Density, band gap, volume per atom and formation energy of crystals of two elements

VASP 6.6.1 calculations at the HSE06 level supplied the density, band gap, volume per atom and formation energy of the 15 crystals of two elements collected here.

```
crystal  structure  density (g/cm³)  band gap (eV)  volume per atom (Å³)  formation energy (eV/atom)
TiSe2       Pca2_1             5.68            0.7                 20.07                     −1.0350
SnO2      P6_3/mmc             2.93            3.6                 28.44                     −1.2954
WO3         P4/nmm             6.93            1.7                 13.89                     −2.1207
Au3Sn        Fm-3m            15.36            0.0                 19.18                     −0.0112
LiN3          C2/m             1.85            5.0                 10.98                     −0.0914
PtS         P4_2/m            11.09            1.3                 17.01                     −0.5858
PtSe        P4_2/m            11.59            1.0                 19.64                     −0.5086
CeO2      fluorite             7.28            3.6                 13.08                     −3.7540
SiO2          C2/m             4.09            8.1                  8.12                     −2.7542
GeO2      P4_12_12             3.71            5.5                 15.62                     −1.7410
ZrO2      fluorite             6.27            5.0                 10.88                     −3.6010
SrS2          Immm             3.14            1.7                 26.72                     −1.4681
HgTe        P6_422             8.63            0.0                 31.57                     −0.1687
ZnS      rock salt             4.96            0.7                 16.32                     −0.6215
CdTe        P6_422             6.35            0.9                 31.37                     −0.4712
```

As a rule, though not without exceptions, the volume per atom is smaller where the band gap is larger. The rule does not hold for every pair. SnO2 has a larger band gap than ZnS (3.6 eV against 0.7 eV), yet a larger volume per atom (28.44 Å³ against 16.32 Å³). SiO2 has the smallest volume per atom in the set, 8.12 Å³, while that of HgTe is the largest, at 31.57 Å³.